Crystals that contain lithium: volume per atom and basal-plane lattice thermal conductivity at 300 K

For 19 crystals that contain lithium, the table gives the volume per atom and basal-plane lattice thermal conductivity at 300 K as calculated with PET-OMat-S in UPET 0.3.1. The calculations do not produce the mean atomic mass, which follows from the chemical formula.

```
crystal,structure,mean atomic mass (u),volume per atom (Å³),basal-plane lattice thermal conductivity at 300 K (W/(m K))
KLiTe,P4/nmm,57.88,30.431,2.2
BaCaLi2Bi2,P-3m1,101.54,29.872,2.4
BaLiAs,P-6m2,73.06,27.633,2.2
RbLiSe,P4/nmm,57.13,27.236,1.8
KLiSe,P4/nmm,41.67,24.938,3.4
LiCdPS4,I-4,39.79,24.298,1.9
KLiS,P4/nmm,26.03,21.995,3.0
LiZnPS4,I-4,33.08,21.985,4.0
LiBePS4,I-4,25.02,19.493,7.0
Li4SeS,P4/mmm,23.13,16.677,7.1
LiIrS2,P-3m1,65.82,16.102,17.4
LiNbS2,P6_3/mmc,40.99,16.045,16.8
Li4NCl,R-3m,12.87,12.684,2.8
LiTaO3,R3c,47.18,10.826,4.9
LiAlO2,P4_12_12,16.48,10.726,14.2
Li2ZrN2,P-3m1,26.62,10.248,11.9
LiPN2,I-42d,16.48,9.478,33.5
LiGaO2,I4_1/amd,27.17,9.048,7.6
LiAlO2,I4_1/amd,16.48,8.025,19.7
```

The volume per atom and the basal-plane lattice thermal conductivity at 300 K run in opposite directions, with a larger volume per atom generally going with a lower basal-plane lattice thermal conductivity at 300 K. Compared with Li4NCl, LiBePS4 has a larger volume per atom (19.493 Å³ against 12.684 Å³) but a higher basal-plane lattice thermal conductivity at 300 K (7.0 W/(m K) against 2.8 W/(m K)), contrary to the trend. The comparison of LiIrS2 with LiGaO2 yields another exception. Here LiIrS2 shows the larger volume per atom, 16.102 Å³ against 9.048 Å³, and nonetheless its basal-plane lattice thermal conductivity at 300 K is higher, 17.4 W/(m K) against 7.6 W/(m K). Separating the 3 crystals that contain nitrogen from the rest gives mean values of basal-plane lattice thermal conductivity at 300 K of 16.1 W/(m K) and 7.2 W/(m K), respectively.